# Table of minimum optical phonon frequency and band gap for crystals of space group R3m

Using GPAW 26.7.0, the minimum optical phonon frequency and band gap of 7 crystals of space group R3m were calculated with PBEsol. The results are tabulated below.

| crystal | min. optical phonon at Γ (cm⁻¹) | band gap (eV) |
|---|---|---|
| InCdBiTe | 25 | 0.000 |
| CdHgSeS | 28 | 0.000 |
| TaGeC2 | 92 | 0.000 |
| Si6GeSn | 80 | 0.196 |
| SiGe3 | 65 | 0.305 |
| NaAsSe2 | 91 | 0.490 |
| AgPO3 | -142 | 1.099 |

Within this set, the minimum optical phonon frequency and the band gap vary without a clear connection. A negative value in the table below is to be read as an imaginary phonon frequency. Any such value shows that the structure, as given, is not stable.